### Table of mean nearest-neighbour distance and density for crystals that contain thorium

The table below gives the mean nearest-neighbour distance and density of 13 crystals that contain thorium, calculated with LDA in VASP.

```
crystal            mean nearest-neighbour distance (Å)  density (g/cm³)
ThOs2Ge2 (I4/mmm)                                 2.61            14.11
ThPd2Ge2 (I4/mmm)                                 2.62            10.81
Th2AsP (P4/mmm)                                   3.07            10.63
ThSe (rock salt)                                  2.93            10.30
Th2AsIO2 (P4mm)                                   2.60             9.51
ThYN2 (P4/mmm)                                    2.48             9.34
ThSi2 (I4/mmm)                                    2.72             8.14
ThY3N4 (Pm-3m)                                    2.46             7.78
ThGeO4 (I4_1/amd)                                 1.85             7.28
ThSe3 (P2_1/m)                                    2.66             7.08
ThSi2 (fluorite)                                  2.90             6.38
ThLuAl6 (P-6m2)                                   2.81             6.12
ThS3 (P2_1/m)                                     2.45             5.63
```

At 3.07 Å, the mean nearest-neighbour distance of Th2AsP is the largest in the table. That of ThGeO4, at 1.85 Å, is the smallest. I see no clear relation between the mean nearest-neighbour distance and the density in this table. Although the mean nearest-neighbour distance of ThPd2Ge2 and that of ThSe3 are almost equal, at 2.62 Å and 2.66 Å, their density differs clearly: 10.81 g/cm³ against 7.08 g/cm³.